## Maximum zone-centre phonon frequency without LO shift, shear modulus and elastic constant C44 of crystals of space group R3m

Below are maximum zone-centre phonon frequency without LO shift, shear modulus and elastic constant C44 of 11 crystals of space group R3m. All values were calculated with PBEsol in VASP. Calculations of this kind leave open whether all these crystals can be made. Some exist only on paper.

```
crystal	max. phonon at Γ, no LO shift (cm⁻¹)	shear modulus (GPa)	C44 (GPa)
ScInCdO4	575	36	26
Al4InAs3P2	432	38	33
Al2Ga2InAs5	365	37	33
Al3In2SbAs4	365	31	27
Al4GaSb2As3	361	33	29
AlIn3Sb3P	353	24	20
GaIn4As4P	339	28	26
GaIn3Sb2P2	334	27	24
Zn2AsI	262	13	5
Zn4CdTe2Se3	230	22	19
ZnCdTe2	176	18	16
```

Among the 3 crystals that contain zinc, the mean elastic constant C44 is 13 GPa. Among the others it is 27 GPa. Crystals with a higher elastic constant C44 mostly have a higher shear modulus as well. An exception: Al3In2SbAs4 has a higher elastic constant C44 than ScInCdO4 (27 GPa against 26 GPa), while its shear modulus is lower (31 GPa against 36 GPa).